What follows is a table of 11 iodine vacancies with their maximum atomic spin moment and defect formation energy, each value calculated with PBE+D3(BJ) in VASP.

| crystal | crystal structure | defect | max. spin moment of an atom (μB) | defect formation energy (eV) |
|---|---|---|---|---|
| TiVI6 | P-31m | I vacancy, cell of 23 atoms | 2.315 | 2.15 |
| NbSbI4Cl4 | Imm2 | I vacancy (1-fold site), cell of 29 atoms | 0.356 | 1.64 |
| PI3 | R-3 | I vacancy, cell of 31 atoms | 0.330 | 1.78 |
| LiAuI4 | P2_1/c | I vacancy (2-fold site), cell of 23 atoms | 0.228 | 1.47 |
| LiAgAu2I8 | P-1 | I vacancy (next to 1 Au and 2 Li), cell of 23 atoms | 0.190 | 1.50 |
| MgPbI4 | P-3m1 | I vacancy (next to 3 Pb), cell of 23 atoms | 0.129 | 2.48 |
| SbI3 | P-31m | I vacancy, cell of 23 atoms | 0.119 | 2.17 |
| SnPb2I4Br2 | P3m1 | I vacancy (site 2 of 4), cell of 35 atoms | 0.110 | 2.70 |
| Pb2I3Cl | P3m1 | I vacancy (site 4 of 6), cell of 35 atoms | 0.093 | 2.70 |
| ZnI2O6 | P3 | I vacancy (site 2 of 2), cell of 26 atoms | 0.090 | 7.19 |
| LaIO | P4/nmm | I vacancy, cell of 23 atoms | 0.053 | 3.96 |

No crystal in the table has a defect formation energy above that of the I vacancy in ZnI2O6, which is 7.19 eV, or below that of the I vacancy in LiAuI4, which is 1.47 eV. The maximum atomic spin moment tends to move opposite to the defect formation energy, in the sense that crystals whose defect formation energy is higher mostly have a smaller maximum atomic spin moment. Not every pair fits, though. The I vacancy in TiVI6 has a defect formation energy of 2.15 eV and the I vacancy in LiAuI4 one of 1.47 eV, so the I vacancy in TiVI6 is the one with the higher defect formation energy, and still its maximum atomic spin moment of 2.315 μB is larger than the 0.228 μB of the I vacancy in LiAuI4. A similar defect formation energy does not guarantee a similar maximum atomic spin moment: the I vacancy in TiVI6 and the I vacancy in SbI3 have defect formation energies of 2.15 eV and 2.17 eV but maximum atomic spin moments of 2.315 μB and 0.119 μB.

These are neutral defects, and their energies assume the atoms are exchanged with the pure elements.